## Values of ionisation energy and minimum direct gap for films that contain chlorine

The following table covers 13 films that contain chlorine. It shows their calculated ionisation energy and minimum direct gap, obtained with PBE in GPAW 26.7.0. Before these calculations, each structure had been relaxed with PBEsol.

\begin{tabular}{lrrrr}
\hline
crystal & crystal structure & film & ionisation energy (eV) & minimum direct gap (eV) \\
\hline
SrCl2(010) & Pnnm & 16.6 Å & 7.538 & 5.150 \\
Li2BrCl(11-20) & P3m1 & 16.0 Å & 7.163 & 5.296 \\
PbCl2(010) & Pnma & 4.5 Å & 7.129 & 3.190 \\
LiAgCl2(11-20) & R-3m & 3.7 Å & 7.090 & 4.026 \\
Na3YCl6(11-20) & R-3 & 3.5 Å & 6.495 & 4.300 \\
NaLiCl2(11-20) & R-3m & 11.3 Å & 6.445 & 4.763 \\
KCl(001) & rock salt & 15.6 Å & 6.162 & 4.979 \\
Zn2NCl(100) & Pna2\_1 & 9.1 Å & 5.691 & 1.970 \\
RbKCl2(11-20) & R-3m & 11.3 Å & 5.534 & 4.125 \\
Li2AgCl3(010) & Immm & 13.1 Å & 5.457 & 2.885 \\
AgCl(001) & rock salt & 10.9 Å & 5.412 & 2.227 \\
Hg2P3Cl(001) & C2/c & 11.2 Å & 5.087 & 0.419 \\
Al2Ga2SbP2Cl3(100) & – & 10 Å, Sb at the surface & 5.053 & 1.427 \\
\hline
\end{tabular}

For the minimum direct gap, the two ends of the range are Li2BrCl(11-20) and Hg2P3Cl(001). Li2BrCl(11-20) sits at the top with 5.296 eV, and Hg2P3Cl(001) sits at the bottom with 0.419 eV. The minimum direct gap and the ionisation energy tend to move together. A crystal with a larger minimum direct gap usually has a higher ionisation energy as well. KCl(001) and PbCl2(010) go against this tendency. KCl(001) has the larger minimum direct gap of the two (4.979 eV and 3.190 eV), but its ionisation energy of 6.162 eV is lower than that of PbCl2(010), which is 7.129 eV.